The outward shift of the neighbours, defect formation energy, maximum shift of a host atom and gap between filled and empty levels of point defects in crystals that contain indium

The table lists the outward shift of the neighbours, defect formation energy, maximum shift of a host atom and gap between filled and empty levels of 9 point defects in crystals that contain indium. All values were calculated with r2SCAN in the unnamed code.

| crystal | crystal structure | defect | mean outward shift of neighbours (Å) | defect formation energy (eV) | max. shift of a host atom (Å) | gap between filled and empty levels (eV) |
|---|---|---|---|---|---|---|
| ScInO3 | P6_3/mmc | Sc-on-In antisite, cell of 30 atoms | -0.037 | -4.637 | 0.037 | 3.12 |
| Zn2In2CdO6 | R3m | Zn-on-In antisite (5-fold site), cell of 44 atoms | 0.001 | 1.237 | 0.264 | 0.46 |
| Ga2In6As7P | Pm | As-on-In antisite (site 4 of 6), cell of 32 atoms | -0.015 | 2.148 | 0.147 | 0.21 |
| In5As2P2N | R3m | In-on-As antisite (site 2 of 2), cell of 30 atoms | 0.115 | 2.173 | 0.288 | 0.00 |
| In7SbAs6 | I-4m2 | In vacancy (site 4 of 4), cell of 27 atoms | -0.534 | 2.883 | 0.739 | 0.00 |
| In7As5P2 | R3m | As vacancy (site 2 of 5), cell of 41 atoms | -0.311 | 2.942 | 0.344 | 0.00 |
| AlGaIn2Sb4 | Cm | Sb vacancy (next to 1 Al, 2 Ga and 1 In), cell of 31 atoms | -0.270 | 3.095 | 1.216 | 0.00 |
| YSc2In2N5 | C2/m | In-on-Sc antisite, cell of 30 atoms | 0.050 | 4.468 | 0.065 | 2.19 |
| GaInO3 | R-3 | In vacancy, cell of 39 atoms | 0.120 | 8.686 | 0.205 | 0.34 |

Look at the maximum shift of a host atom and the gap between filled and empty levels side by side. Where the maximum shift of a host atom is larger, the gap between filled and empty levels is mostly smaller. The Zn-on-In antisite in Zn2In2CdO6 and the As-on-In antisite in Ga2In6As7P do not fit the tendency. The Zn-on-In antisite in Zn2In2CdO6 has a larger maximum shift of a host atom (0.264 Å, against 0.147 Å for the As-on-In antisite in Ga2In6As7P). Its gap between filled and empty levels is larger all the same (0.46 eV, against 0.21 eV). Among the crystals that contain arsenic, 4 in all, the mean gap between filled and empty levels is 0.05 eV. Among the remaining ones it is 1.22 eV.

Two conventions apply. The defects are neutral. Their energies refer to exchange of atoms with the pure elements.